This table gathers calculated values of the formation energy and band gap for 8 crystals of 5 elements. All of them come from PBEsol calculations run in Quantum ESPRESSO 7.5.

```
crystal               formation energy (eV/atom)  band gap (eV)
BaNa2MgP2O8 (P-3m1)                       -2.647           4.99
K2Li8TaNbO10 (P1)                         -2.313           4.10
LaYTaNbO8 (C2)                            -3.279           3.64
Ba4HfTi2SnO12 (Amm2)                      -3.062           2.39
Cs4Ca4SbAs2P (I4mm)                       -0.856           1.62
ScZnAlSnN4 (Pm)                           -0.786           0.81
Ga5InSbAs2P3 (Pm)                         -0.268           0.23
Ga3In3Sb3AsP2 (Pm)                        -0.143           0.00
```

The largest band gap in this set belongs to BaNa2MgP2O8 (4.99 eV), and the smallest band gap belongs to Ga3In3Sb3AsP2 (0.00 eV). As a broad tendency, the crystals with a higher formation energy are the ones with a smaller band gap, though not in every case. One exception is BaNa2MgP2O8 compared with LaYTaNbO8. Although the formation energy of BaNa2MgP2O8 is higher, at -2.647 eV/atom against -3.279 eV/atom, its band gap of 4.99 eV is larger than the 3.64 eV of LaYTaNbO8. Averaged over the 4 crystals that contain oxygen, the band gap is 3.78 eV. For the rest of the table the mean is 0.67 eV.